## Crystals of 5 elements and their minimum direct gaps

I calculated the minimum direct gaps of 13 crystals of 5 elements with HSE06@PBE, running GPAW, and set out the values in the table below. Before these calculations, I relaxed the structures with a different method, PBEsol. The mean atomic mass is derived from the formula of each crystal and not from the calculations.

```
crystal              minimum direct gap (eV)  mean atomic mass (u)
ZrHfSiGeO8 (I-4m2)                       6.9                    42
BaSrHfSnO6 (F-43m)                       5.9                    62
BaSrZrHfO6 (F-43m)                       5.3                    59
LiTaNbHO6 (R3)                           5.2                    38
LaTaSiGeO8 (I-4m2)                       5.1                    46
MgZnGeSnO6 (R3)                          4.4                    38
Ag2SiSnCO7 (P2_1/m)                      3.5                    41
ZnCdGeSnO6 (R3)                          3.3                    47
CsRbInAgCl6 (F-43m)                      2.2                    65
NaY3TeSeS3 (P-6)                         2.2                    66
MgHgSnSe2S2 (C2)                         2.1                    81
K4AgAuSbAs (Cm)                          1.8                    82
Zn2Cd2Te2SeS (P3m1)                      1.5                    90
```

The minimum direct gap ranges from 1.5 eV for Zn2Cd2Te2SeS to 6.9 eV for ZrHfSiGeO8. By and large, mean atomic mass and minimum direct gap run against each other in this table. A counterexample: BaSrHfSnO6 (mean atomic mass 62 u, minimum direct gap 5.9 eV) and Ag2SiSnCO7 (mean atomic mass 41 u, minimum direct gap 3.5 eV). The mean atomic mass of BaSrHfSnO6 is higher, yet its minimum direct gap is larger. Among the crystals that contain oxygen, of which there are 8, the minimum direct gap averages 5.0 eV, while among the rest it averages 2.0 eV.